Calculated density and lattice parameter c of crystals of space group I-42d that contain phosphorus

The following table summarises density and lattice parameter c for 8 crystals of space group I-42d that contain phosphorus. The values were computed in ABINIT at the PBEsol level.

| crystal | density (g/cm³) | c (Å) |
|---|---|---|
| GaAlP2 | 3.245 | 10.9139 |
| BeSnP2 | 4.027 | 10.8270 |
| Ga2SbP | 5.072 | 11.4551 |
| CdGeP2 | 4.626 | 10.8533 |
| Ga2BiP | 6.265 | 11.5848 |
| Ga2AsP | 4.772 | 11.0886 |
| MgGeP2 | 3.001 | 10.5577 |
| ZnSnP2 | 4.582 | 11.2831 |

For Ga2BiP, a lattice parameter c of 11.5848 Å is obtained, the largest in the table. The smallest, 10.5577 Å, is obtained for MgGeP2. On the whole, the density is higher where the lattice parameter c is larger, although the tendency is not strict. The tendency does not hold for GaAlP2 compared with BeSnP2. With lattice parameter c values of 10.9139 Å and 10.8270 Å, their densities are 3.245 g/cm³ and 4.027 g/cm³, so the density of GaAlP2 is lower. With one element moved down its group and the rest kept, the lattice parameter c grows step by step (Ga2AsP 11.0886 Å, Ga2SbP 11.4551 Å, Ga2BiP 11.5848 Å).